Covered here: 9 films with (11-20) faces, each with its band gap, ionisation energy and electron affinity as calculated by r2SCAN+D3(BJ) in the unnamed code.

| crystal | crystal structure | film | band gap (eV) | ionisation energy (eV) | electron affinity (eV) |
|---|---|---|---|---|---|
| ZnAlInO4(11-20) | R3m | 6.6 Å | 2.39 | 6.45 | 4.067 |
| ScAl2InN4(11-20) | P3m1 | 5.0 Å | 1.50 | 4.86 | 3.359 |
| ScInCu2O4(11-20) | P-3m1 | 8.1 Å | 0.75 | 4.31 | 3.560 |
| InGaZnO4(11-20) | R3m | 8.2 Å | 1.91 | 6.22 | 4.314 |
| BaAgBi(11-20) | P6_3/mmc | 9.8 Å | 0.56 | 3.59 | 3.031 |
| ZnGeO3(11-20) | R-3 | 7.5 Å | 2.62 | 7.48 | 4.867 |
| Zn2SeS(11-20) | P3m1 | 5.8 Å | 3.05 | 6.30 | 3.251 |
| LiCuS(11-20) | P6_3/mmc | 7.8 Å | 2.55 | 5.61 | 3.067 |
| Mg3N2(11-20) | R-3c | 5.4 Å | 0.52 | 2.86 | 2.346 |

Sorting by ionisation energy shows a tendency: the higher the ionisation energy, the larger the electron affinity, with some departures. Consider Zn2SeS(11-20) and ScInCu2O4(11-20). Although the ionisation energy of Zn2SeS(11-20) is higher (6.30 eV against 4.31 eV), its electron affinity is smaller: 3.251 eV against 3.560 eV. Values of electron affinity range from 2.346 eV for Mg3N2(11-20) up to 4.867 eV for ZnGeO3(11-20). Close in ionisation energy, at 6.22 eV and 6.30 eV, the crystals InGaZnO4(11-20) and Zn2SeS(11-20) still differ markedly in electron affinity, with 4.314 eV and 3.251 eV.